**Calculated values: band gaps of crystals that contain gallium**

The table lists the calculated band gaps of 11 crystals that contain gallium, obtained with PBEsol in FLEUR MaX-R8.1. Prior to these calculations, the structures were relaxed with PBE+D3(BJ). The mean atomic mass is not computed but derived from the chemical formula.

| crystal | structure | band gap (eV) | mean atomic mass (u) |
|---|---|---|---|
| GaInS2 | R3m | 0.8 | 62.2 |
| GaTe | P6_3/mmc | 0.0 | 98.7 |
| GaInSe2 | R3m | 0.3 | 85.6 |
| GaBPN | P-6m2 | 0.2 | 31.4 |
| GaSbTeSe2 | R3m | 0.0 | 95.4 |
| GaInS2 | P6_3mc | 0.9 | 62.2 |
| Ga4TeSe2S | P3m1 | 0.3 | 74.6 |
| GaSe | R3m | 0.7 | 74.3 |
| GaInTeSe2 | R3m | 0.0 | 94.0 |
| Ga2TeSe | P3m1 | 0.2 | 86.5 |
| GaInSe2 | P-6m2 | 0.4 | 85.6 |

The crystals with a larger band gap mostly have a lower mean atomic mass. One exception is GaInSe2 (P-6m2), whose band gap (0.4 eV) is larger than that of GaBPN (0.2 eV) while its mean atomic mass (85.6 u) is higher than that of GaBPN (31.4 u). For the 5 crystals that contain tellurium, the mean band gap is 0.1 eV, compared with 0.6 eV for the rest.